# Maximum gap near the Fermi level and maximum atomic spin moment in point defects in crystals that contain selenium

The table below lists 7 point defects in crystals that contain selenium. For each crystal it gives the maximum gap near the Fermi level and maximum atomic spin moment. All values were calculated with LDA in GPAW 26.7.0. Keep in mind how the structures were prepared. They were relaxed earlier with rev-vdW-DF2.

```
crystal    crystal structure                                              defect  max. gap near the Fermi level (eV)  max. spin moment of an atom (μB)
Bi2SeO5                 Aem2                          Ge-doped, cell of 32 atoms                                1.33                             0.209
W3Se2S4                   Cm    W-on-Se antisite (site 2 of 2), cell of 27 atoms                                0.40                             1.147
MoTeSe                 P-6m2  Se-on-Mo antisite (next to 6 Se), cell of 24 atoms                                0.31                             0.000
WMoTe2Se2               P3m1  Mo-on-Te antisite (next to 3 Mo), cell of 24 atoms                                0.28                             1.126
SnSeS                   P3m1                                            11.1% As                                0.25                             0.119
Mo2TeSe3                P3m1   Mo-on-Se antisite (site 1 of 3), cell of 24 atoms                                0.23                             1.325
W2SeS3                  P3m1     W-on-S antisite (site 1 of 3), cell of 24 atoms                                0.22                             1.103
```

Let us start with the maximum atomic spin moment. The Mo-on-Se antisite in Mo2TeSe3 has the largest maximum atomic spin moment in the table, at 1.325 μB. The Se-on-Mo antisite in MoTeSe has the smallest, at 0.000 μB. The maximum gap near the Fermi level and the maximum atomic spin moment do not follow each other in any clear way. Knowing one does not tell you the other in this table. Some crystals contain tungsten. There are 3 of them. On average, their maximum atomic spin moment is 1.125 μB. For the others, the average is 0.413 μB.